# Table of bulk modulus and mean nearest-neighbour distance for crystals that contain germanium

The bulk modulus and mean nearest-neighbour distance given here for 18 crystals that contain germanium came from PBEsol calculations run in VASP 6.6.1.

```
crystal               structure  bulk modulus (GPa)  mean nearest-neighbour distance (Å)
SiGe2SnO8                    Pm              233.64                               1.8661
YTaSiGeO8                   I-4              218.38                               1.7897
SiGeSn2O8                  Pmmm              216.15                               1.9064
TiGeO3         cubic perovskite              196.82                               2.0789
CdGeN2                      R3m              129.60                               1.9246
GeAs                     P4/mmm               84.81                               2.6697
GeSn2C                    P-4m2               78.33                               2.3506
Si5GeSn2                   Amm2               73.11                               2.4216
Ge3SnTe4                  Pm-3m               54.23                               3.0038
Ba3Al3Si2GeH3                R3               52.62                               2.1426
GeSn                  NiAs type               52.49                               2.8760
BaSr2Al3Ge3H3                R3               51.86                               2.1303
SrGe2                 CdI2 type               51.02                               2.7550
NaAlGe             half-Heusler               48.11                               2.7323
LiTlGe                   P6_3mc               42.92                               2.7750
CsGeBrCl2                P4/mmm               29.34                               2.8525
Cs2Ge2O3                   R-3m               28.52                               2.2455
TlGeI3         cubic perovskite               23.33                               3.1004
```

Where the mean nearest-neighbour distance was larger, the bulk modulus was mostly lower. An example that did not follow was Ge3SnTe4 against Cs2Ge2O3. The mean nearest-neighbour distance was 3.0038 Å for Ge3SnTe4 and 2.2455 Å for Cs2Ge2O3, yet the bulk modulus of Ge3SnTe4 (54.23 GPa) was higher than that of Cs2Ge2O3 (28.52 GPa). Averaged over the 5 crystals that contain oxygen, the bulk modulus was 178.70 GPa. For the remaining crystals the mean was 59.37 GPa.